Crystals of three elements compared by densities of states near the Fermi level

For 12 crystals of three elements, the densities of states near the Fermi level were calculated with r2SCAN, using VASP 6.6.1. The results are collected in the table that follows. The geometries were not optimised in these calculations but taken from an earlier relaxation with r2SCAN+rVV10. The mean atomic mass in the table is not a result of the calculations. It follows directly from the chemical formula.

| crystal | mean atomic mass (u) | DOS within 0.2 eV of the Fermi level (states/eV per atom) |
|---|---|---|
| SiSn2C (R3m) | 69 | 0.41 |
| MoSnS4 (P2/m) | 57 | 0.38 |
| CoPSe3 (R-3) | 65 | 0.36 |
| Ge5PbC2 (P3m1) | 74 | 0.33 |
| ZnCuO2 (P4mm) | 40 | 0.21 |
| CdGeSe2 (P4mm) | 86 | 0.20 |
| HfSiC2 (P-6m2) | 58 | 0.16 |
| InB2Sb3 (Fmm2) | 84 | 0.15 |
| CdSnSe2 (P4mm) | 97 | 0.13 |
| Ga4SbN3 (P3m1) | 55 | 0.13 |
| Ga2Ge2S5 (P-3m1) | 49 | 0.10 |
| ZnCdO2 (P4/mmm) | 52 | 0.06 |

The density of states near the Fermi level ranges from 0.06 states/eV per atom for ZnCdO2 to 0.41 states/eV per atom for SiSn2C. Knowing the mean atomic mass of one of these crystals says little about its density of states near the Fermi level.

Separating out the 3 crystals that contain cadmium gives an average density of states near the Fermi level of 0.13 states/eV per atom for this group and 0.25 states/eV per atom for all others. Similar mean atomic masses of 57 u and 58 u conceal a clear difference in density of states near the Fermi level between MoSnS4 and HfSiC2: 0.38 states/eV per atom compared with 0.16 states/eV per atom.